For each of 8 crystals that contain oxygen, we calculated the density and volume per atom with PET-MAD-S 1.6, using UPET 0.3.1.

| crystal | structure | density (g/cm³) | volume per atom (Å³) |
|---|---|---|---|
| GaAuO2 | P6_3/mmc | 10.3 | 12.0 |
| Hf2GeSnO8 | Cmmm | 8.1 | 11.6 |
| BaSrRuO4 | I4mm | 6.4 | 14.4 |
| MgGa2O4 | spinel | 5.2 | 10.4 |
| Ba2MgGe2O7 | P-42_1m | 4.7 | 16.3 |
| Ge2N2O | Imm2 | 4.6 | 13.8 |
| Si3GeO8 | Fmm2 | 2.2 | 18.3 |
| TiO2 | P1 | 1.8 | 25.2 |

There is a general trend for the density to fall as the volume per atom rises, although it does not hold for every crystal. GaAuO2 goes against the trend when set beside MgGa2O4. Its volume per atom is larger, 12.0 Å³ against 10.4 Å³, while its density is higher, 10.3 g/cm³ against 5.2 g/cm³.

GaAuO2 is denser than MgGa2O4 even though its atoms take up more room. The reason is the mean atomic mass: 75 u for GaAuO2 against 33 u for MgGa2O4. The volume per atom ranges from 10.4 Å³ for MgGa2O4 to 25.2 Å³ for TiO2.